Listed here are 20 crystals that contain oxygen with their maximum atomic spin moment, volume per atom, band gap and density. All values were calculated with PBE in VASP 6.6.1.

```
crystal,structure,max. spin moment of an atom (μB),volume per atom (Å³),band gap (eV),density (g/cm³)
TiNbPb2O6,P4/mmm,0.08,13.1,0.000,8.3
SrCo2CO,Fmmm,0.13,15.8,0.000,4.9
TiNbO4,R-3m,0.49,10.0,0.000,5.7
KRuO4,I4_1/a,0.51,18.1,0.000,3.1
Zn2CdCuO4,Amm2,0.51,14.0,0.000,5.5
Nb2Cu2O7,C2/m,0.55,18.5,0.772,3.5
ScTiO3,R-3c,0.75,11.1,0.000,4.2
LaTiO3,P-3m1,0.89,13.4,0.000,5.8
TiVO4,P2,0.93,19.5,0.000,2.3
HfRuPb2O6,P4/mmm,1.23,13.5,0.000,9.7
ZnNi4O5,Immm,1.56,9.6,0.000,6.6
ZrFePb2O6,Fm-3m,1.62,12.7,0.000,8.6
PrInPdO4,I4mm,1.67,13.3,0.000,7.6
NaLiVO2,Cm,1.78,12.5,0.000,3.0
MgV2O4,spinel,1.81,10.8,0.000,4.2
MgCdCo4O6,P3m1,2.54,12.6,0.000,5.1
Sr3FeWO7,I4mm,3.48,13.9,0.000,6.1
Ti2FeNiO6,R3,3.66,10.4,0.000,4.9
TaFeO4,C2/m,4.01,13.2,0.418,6.3
EuTa2O6,P4/mmm,6.49,14.0,0.000,8.0
```

- Between volume per atom and density, the table shows no evident trend.
- Density equals the mean atomic mass divided by the volume per atom. With mass in u and volume in Å³, multiplying by 1.6605 gives g/cm³.
- A mean density of 8.9 g/cm³ holds for the 3 crystals that contain lead, against 5.1 g/cm³ for all others.
- Among these crystals, the highest density belongs to HfRuPb2O6, at 9.7 g/cm³, and the lowest to TiVO4, at 2.3 g/cm³.

Volumes from PBE tend to be slightly larger than measured ones, which makes the densities slightly too low. Some of these crystals exist only on paper, and calculations like these cannot tell which of them can be made.